# Values of lattice parameter a and refractive index obtained for crystals of space group I4_1/a

Calculations with PBEsol in the unnamed plane-wave code gave the lattice parameter a and refractive index of 14 crystals of space group I4_1/a, which are collected in the table below.

| crystal | a (Å) | long-wavelength refractive index |
|---|---|---|
| HfTiO4 | 4.9320 | 2.417 |
| YVO4 | 5.0054 | 2.252 |
| MgMoO4 | 4.9337 | 2.148 |
| ScVO4 | 4.8367 | 2.478 |
| LuNbO4 | 5.1143 | 2.245 |
| BaWS4 | 6.3897 | 2.476 |
| Li4PH | 5.2738 | 2.589 |
| BaWO4 | 5.6054 | 1.884 |
| ZnMoO4 | 4.7853 | 2.364 |
| ZrGeO4 | 4.8670 | 2.230 |
| ScNbO4 | 4.9760 | 2.392 |
| ThGeO4 | 5.1403 | 2.122 |
| HfGeO4 | 4.8529 | 2.181 |
| ZrHfO4 | 5.0570 | 2.320 |

The refractive index ranged from 1.884 for BaWO4 to 2.589 for Li4PH. Knowing the lattice parameter a of a crystal in this table gave little indication of its refractive index.